**Minimum direct gap, ionisation energy and electron affinity of films with (11-20) faces**

We ran revTPSS calculations in VASP for 11 films with (11-20) faces, and the table gives their minimum direct gap, ionisation energy and electron affinity. All structures used here come from a prior relaxation with PBE.

| crystal | crystal structure | film | minimum direct gap (eV) | ionisation energy (eV) | electron affinity (eV) |
|---|---|---|---|---|---|
| CdPbTeSe(11-20) | R3m | 8.7 Å | 1.931 | 5.16 | 3.4 |
| CdMoSnO6(11-20) | P312 | 5.3 Å | 2.631 | 7.51 | 4.9 |
| Li4SeS(11-20) | R-3m | 8.3 Å | 3.579 | 5.32 | 1.7 |
| ZnHg4Se5(11-20) | R3m | 6.5 Å | 0.960 | 5.48 | 4.5 |
| BaSrF4(11-20) | R-3m | 4.3 Å | 6.019 | 6.89 | 0.9 |
| Si5Sn(11-20) | P3m1 | 8.0 Å, H-capped | 1.190 | 4.78 | 3.6 |
| LaInCu2O4(11-20) | – | 8 Å, In at the surface | 1.397 | 4.99 | 3.6 |
| Si5Ge(11-20) | P3m1 | 7.8 Å, H-capped | 1.226 | 4.79 | 3.6 |
| MgScGaO4(11-20) | R3m | 5.0 Å | 3.170 | 5.63 | 2.5 |
| SiGe(11-20) | P-3m1 | 11.9 Å, H-capped | 1.109 | 4.52 | 3.5 |
| Mg4CdS5(11-20) | R3m | 8.1 Å | 2.879 | 6.27 | 3.4 |

The largest minimum direct gap in the table belongs to BaSrF4(11-20), at 6.019 eV. At the other end is ZnHg4Se5(11-20), with 0.960 eV. In most pairs, the crystal with the larger electron affinity has the smaller minimum direct gap.

The tendency does not hold for CdMoSnO6(11-20) and SiGe(11-20). The electron affinity of CdMoSnO6(11-20) is larger, at 4.9 eV against 3.5 eV, but its minimum direct gap is larger: 2.631 eV against 1.109 eV. Of the crystals in the table, 3 contain silicon. Their mean minimum direct gap is 1.175 eV, and that of the others is 2.821 eV.